### Table of mean nearest-neighbour distance and surface energy for films that contain tungsten

We calculated the mean nearest-neighbour distance and surface energy of 16 films that contain tungsten with PET-OMat-S in UPET. The results are collected in the table below.

```
crystal         crystal structure    film  mean nearest-neighbour distance (Å)  surface energy (J/m²)
WMo(100)                     Cmmm   7.9 Å                               2.6530                  3.587
W3Mo(0001)                   R-3m   4.6 Å                               2.5001                  3.392
W5Mo2(110)                   C2/m  12.9 Å                               2.6662                  3.340
V2W3(110)                    C2/m   4.1 Å                               2.4134                  3.037
WMo3(0001)                   R-3m   5.5 Å                               2.5228                  3.031
NiW(110)                   P4/mmm   9.4 Å                               2.5786                  2.738
RuW(11-20)                   R-3m   5.5 Å                               2.6088                  2.626
IrW(001)                     Pmma  14.4 Å                               2.7183                  2.460
Zr2WSi2(100)               P4/mbm  10.0 Å                               2.5722                  2.380
WMoSi4(100)                  C2/m   7.8 Å                               2.5466                  2.183
NbW2MoSi8(010)               Cmmm  11.9 Å                               2.5585                  2.118
Hf3WO8(100)                  Cmmm   3.4 Å                               2.0203                  1.765
NbCrW2P2(110)                P4mm   6.8 Å                               2.4289                  1.711
AlWAs(110)                   I4mm   7.0 Å                               2.6353                  1.530
HfWO4(101)                 P4/mmm   8.7 Å                               2.1634                  1.066
ZrWTe8(100)                  P422   6.5 Å                               2.8553                  0.074
```

There is no clear trend linking the mean nearest-neighbour distance to the surface energy in this set of crystals.